## Computed ionisation energy and minimum direct gap across films with (100) faces

For 9 films with (100) faces, the ionisation energy and minimum direct gap were calculated with PBE0@PBE using GPAW, and the table gives the results. All calculations use structures previously relaxed with PBE.

| crystal | crystal structure | film | ionisation energy (eV) | minimum direct gap (eV) |
|---|---|---|---|---|
| MgZnF4(100) | Cmmm | 6.7 Å | 11.44 | 7.55 |
| YNbO4(100) | P2_1 | 10.4 Å | 8.36 | 5.60 |
| BaBrCl(100) | P4/nmm | 9.9 Å | 8.02 | 6.67 |
| Si2CN4(100) | Aea2 | 11.1 Å | 7.83 | 5.90 |
| MgZnO2(100) | Pmn2_1 | 8.3 Å | 7.62 | 4.63 |
| AlIn2As3(100) | I-4m2 | 8.5 Å | 5.72 | 2.21 |
| BaLaGaO4(100) | I4mm | 6.0 Å | 5.39 | 3.52 |
| Al6Ga4Sb5As5(100) | – | 8 Å, Sb at the surface | 5.29 | 1.79 |
| AlGa3InP5(100) | – | 9 Å, In at the surface | 5.22 | 2.71 |

The minimum direct gap ranges from 1.79 eV for Al6Ga4Sb5As5(100) to 7.55 eV for MgZnF4(100). In most pairs, the crystal with the higher ionisation energy also has the larger minimum direct gap.

The tendency fails for YNbO4(100) and BaBrCl(100). Although YNbO4(100) has the higher ionisation energy, 8.36 eV against 8.02 eV, its minimum direct gap of 5.60 eV is smaller than the 6.67 eV of BaBrCl(100). For the rest of the table the mean minimum direct gap is 5.64 eV, compared with 2.24 eV for the 3 crystals that contain aluminium.